For 10 crystals of space group C2, the effective electron mass, effective hole mass and minimum direct gap were calculated with r2SCAN, using VASP 6.6.1. The results are given in the following table. The crystal structures had been relaxed beforehand with a different method, PBEsol. Unlike the other columns, the mean atomic mass was not calculated but derived from the formula.

```
crystal,electron mass (mₑ),hole mass (mₑ),minimum direct gap (eV),mean atomic mass (u)
Cd2Si2Sb3P,0.108,0.14,0.81,85
ZnIn2Te2Se2,0.137,0.21,1.08,101
LiIn5Te8,0.138,0.29,0.86,114
WSnS5,0.283,0.29,0.36,66
LiAl4Ag3O8,0.448,4.31,1.88,35
Na3LiAl4O8,0.452,2.53,4.56,19
SiSnSe4,0.460,1.04,1.31,77
In2Au2S3O3,0.513,0.84,1.23,77
Si2CO6,0.520,2.77,7.23,18
BaTi2O5,1.075,2.84,3.00,39
```

In general, the minimum direct gap is larger where the effective hole mass is larger. Compared with Na3LiAl4O8, LiAl4Ag3O8 has a larger effective hole mass, 4.31 mₑ against 2.53 mₑ. Its minimum direct gap, however, is smaller: 1.88 eV against 4.56 eV.

The effective hole mass ranges from 0.14 mₑ for Cd2Si2Sb3P to 4.31 mₑ for LiAl4Ag3O8. The 5 crystals that contain oxygen have a mean effective hole mass of 2.66 mₑ. The others have a mean of 0.39 mₑ.